The table below lists the Debye temperature, Young's modulus and formation energy of 11 crystals that contain aluminium, all calculated with PET-OMAD-S in UPET 0.3.1.

| crystal | elastic Debye temperature (K) | Young's modulus (GPa) | formation energy (eV/atom) |
|---|---|---|---|
| AlGa2In3Sb6 (P1) | 207.1 | 54.71 | -0.0876 |
| AlIn3Sb2P2 (Amm2) | 240.0 | 62.67 | -0.1341 |
| Al3GaTe2S4 (Cm) | 270.4 | 49.66 | -0.7812 |
| AlGa2In2As3P2 (Cm) | 301.2 | 83.55 | -0.2994 |
| MgAl2In2CdS8 (Imm2) | 319.3 | 71.42 | -0.9200 |
| AlRu2Mo (Heusler) | 419.0 | 236.86 | -0.3094 |
| Al3AsP2 (I-4m2) | 450.4 | 102.74 | -0.5186 |
| AlGa2AsPN (C222_1) | 455.6 | 146.28 | -0.4631 |
| Al3RhRu2 (P-3m1) | 513.6 | 276.61 | -0.8154 |
| LuMgAlC2 (P-4m2) | 526.7 | 208.72 | 0.1423 |
| YAlInN3 (C2/m) | 579.8 | 254.36 | -0.8326 |

Looking down the columns, crystals with a higher Debye temperature usually also show a higher Young's modulus. Compare AlGa2AsPN with AlRu2Mo. Although AlGa2AsPN has the higher Debye temperature, 455.6 K against 419.0 K, its Young's modulus of 146.28 GPa is lower than that of AlRu2Mo, 236.86 GPa.

If you sort by Debye temperature, YAlInN3 comes out on top with 579.8 K and AlGa2In3Sb6 at the bottom with 207.1 K. Among the 4 crystals that contain gallium, the mean Debye temperature is 308.6 K. The remaining crystals give 435.5 K.